Calculated volume per atom and density of crystals that contain silicon

The table below gives volume per atom and density for 11 crystals that contain silicon. All values were obtained from LDA calculations carried out in GPAW.

| crystal | structure | volume per atom (Å³) | density (g/cm³) |
|---|---|---|---|
| Si2SnPb | P3m1 | 27.3 | 5.81 |
| TaSiC2 | Pm | 11.8 | 8.18 |
| Hf2SiGeO8 | I-4 | 9.8 | 8.31 |
| Si3Ge5 | P3m1 | 21.2 | 4.37 |
| SiGe2C | P-4m2 | 16.0 | 4.80 |
| NiSiGe | P4/nmm | 13.8 | 6.40 |
| SiPbAs2 | R3m | 27.6 | 5.80 |
| ZnGa6SiN8 | Pm | 11.2 | 5.81 |
| Si2Ge3 | Cm | 21.2 | 4.29 |
| Hf2SiSnO8 | I-4m2 | 11.6 | 7.54 |
| Si3Ge2Sn2C3 | P3m1 | 15.7 | 5.33 |

The density ranges from 4.29 g/cm³ for Si2Ge3 to 8.31 g/cm³ for Hf2SiGeO8. Crystals with a higher density tend to have a smaller volume per atom, although the trend is not strict.

An example that departs from the trend is Si2SnPb. Its density of 5.81 g/cm³ lies above the 4.80 g/cm³ of SiGe2C, yet its volume per atom is larger: 27.3 Å³ against 16.0 Å³. Density is the mean atomic mass divided by the volume per atom. Compared with SiGe2C, Si2SnPb has the larger volume per atom but also the heavier atoms, 95.5 u against 46.3 u on average. The larger mass is what makes Si2SnPb the denser crystal. For SiPbAs2 and ZnGa6SiN8, the density is nearly the same, 5.80 g/cm³ and 5.81 g/cm³, whereas the volume per atom differs clearly, 27.6 Å³ compared with 11.2 Å³. The calculations say nothing about whether all of these crystals can be made, and several of them exist so far only on paper.